We calculated the density of states near the Fermi level and Fermi velocity for 15 crystals of space group P-3m1 and collected the results in the table below. The method was PW91, and the program was FLEUR. All structures had been relaxed with PBEsol before we ran the calculations described here. The mean atomic mass depended only on the formula, so it was not part of the calculated results.

```
crystal,DOS within 0.2 eV of the Fermi level (states/eV per atom),mean atomic mass (u),mean Fermi velocity (×10⁵ m/s)
Hf2CO,0.2,96.2,4.029
Hf2CN,0.3,95.7,5.517
TaMoN2,0.4,76.2,6.093
Cu2Pd,0.4,77.8,7.247
WMoN2,0.4,77.0,7.353
Hf2PC,0.5,100.0,3.388
NbMnAs2,0.6,74.4,2.996
CrMoN2,0.7,44.0,4.515
Co2Pd,0.8,74.8,3.879
FeCo2,1.1,57.9,2.965
Co2W,1.3,100.6,2.799
Co2Ru,1.4,73.0,3.307
MnCo2,1.5,57.6,2.868
Ni2Pd,1.6,74.6,2.629
PdPt2,1.8,165.5,3.562
```

The highest density of states near the Fermi level in the table belonged to PdPt2, with 1.8 states/eV per atom, and the lowest to Hf2CO, with 0.2 states/eV per atom. When we sorted the crystals by density of states near the Fermi level, the Fermi velocity mostly went the other way: where the density of states near the Fermi level was higher, the Fermi velocity was usually lower. Not all crystals followed this. Compared with FeCo2, PdPt2 had a higher density of states near the Fermi level, 1.8 states/eV per atom against 1.1 states/eV per atom, and still a higher Fermi velocity, 3.562 ×10⁵ m/s against 2.965 ×10⁵ m/s.